Calculated band gap, ionisation energy, electron affinity and surface energy of films that contain selenium

Listed are 13 films that contain selenium with their band gap, ionisation energy, electron affinity and surface energy, as calculated by PBE in Quantum ESPRESSO.

| crystal | crystal structure | film | band gap (eV) | ionisation energy (eV) | electron affinity (eV) | surface energy (J/m²) |
|---|---|---|---|---|---|---|
| HgSe(110) | zinc blende | 6.6 Å | 0.64 | 5.34 | 4.7 | 0.157 |
| CdHg4Se5(100) | I-4m2 | 6.6 Å | 0.68 | 5.33 | 4.7 | 0.183 |
| CuBiTeSe(010) | Pmc2_1 | 8.7 Å | 0.20 | 4.63 | 4.4 | 0.131 |
| ZnHg4Se5(11-20) | R3m | 4.4 Å | 1.26 | 5.49 | 4.2 | 0.092 |
| Cd5Se4S(11-20) | R3m | 6.5 Å | 1.50 | 5.71 | 4.2 | 0.307 |
| Cd5TeSe4(100) | I-4m2 | 6.7 Å | 1.24 | 5.42 | 4.2 | 0.278 |
| Cd5Te3Se2(010) | Cm | 9.1 Å | 1.33 | 5.46 | 4.1 | 0.208 |
| Pb5SeS4(100) | C2/m | 18.5 Å | 0.69 | 4.57 | 3.9 | 0.353 |
| MgZn4Se4S(11-20) | R3m | 6.1 Å | 2.13 | 5.81 | 3.7 | 0.362 |
| Li3PSe2S2(110) | Fmm2 | 8.7 Å | 2.31 | 5.91 | 3.6 | 0.250 |
| Mg2SeS(11-20) | R3m | 6.2 Å | 2.72 | 5.94 | 3.2 | 0.516 |
| Pb5Se2S3(100) | Imm2 | 4.3 Å | 1.67 | 4.75 | 3.1 | 0.175 |
| CsRbAu2Se2(010) | Amm2 | 7.2 Å | 1.68 | 4.27 | 2.6 | 0.132 |

The band gap and the electron affinity tend to move in opposite directions, a larger band gap usually being accompanied by a smaller electron affinity. The tendency does not hold for Cd5Se4S(11-20) compared with Pb5SeS4(100). With band gap values of 1.50 eV and 0.69 eV, their electron affinities are 4.2 eV and 3.9 eV, so the electron affinity of Cd5Se4S(11-20) is larger.